Minimum direct gap and effective hole mass of crystals that contain sulfur

For 8 crystals that contain sulfur, the minimum direct gap and effective hole mass were calculated with LDA+SOC in GPAW, and the results are collected below. Before these calculations, the structures were relaxed with PBE+D3(BJ), which is not the method used for the values themselves.

| crystal | minimum direct gap (eV) | hole mass (mₑ) |
|---|---|---|
| Ga3InSe3S (P3m1) | 0.5 | 0.21 |
| Ga3InSe2S2 (P3m1) | 0.7 | 0.23 |
| GaInS2 (P-6m2) | 0.8 | 0.28 |
| MgSnS2 (I4mm) | 1.1 | 0.32 |
| ZnSnS2 (Cm) | 1.2 | 0.32 |
| WMoS4 (P-6m2) | 1.3 | 0.67 |
| MoS2 (P6_3/mmc) | 1.7 | 0.70 |
| HfSnS4 (P-3m1) | 1.4 | 0.71 |

At 0.71 mₑ, the effective hole mass of HfSnS4 is the largest in the table. At the other end stands Ga3InSe3S, whose effective hole mass of 0.21 mₑ is the smallest. On the whole, the minimum direct gap is larger where the effective hole mass is larger, although the rule is not strict. HfSnS4 and MoS2 provide a counterexample. The effective hole mass of HfSnS4 is larger (0.71 mₑ against 0.70 mₑ), but the minimum direct gap of HfSnS4 is smaller (1.4 eV against 1.7 eV).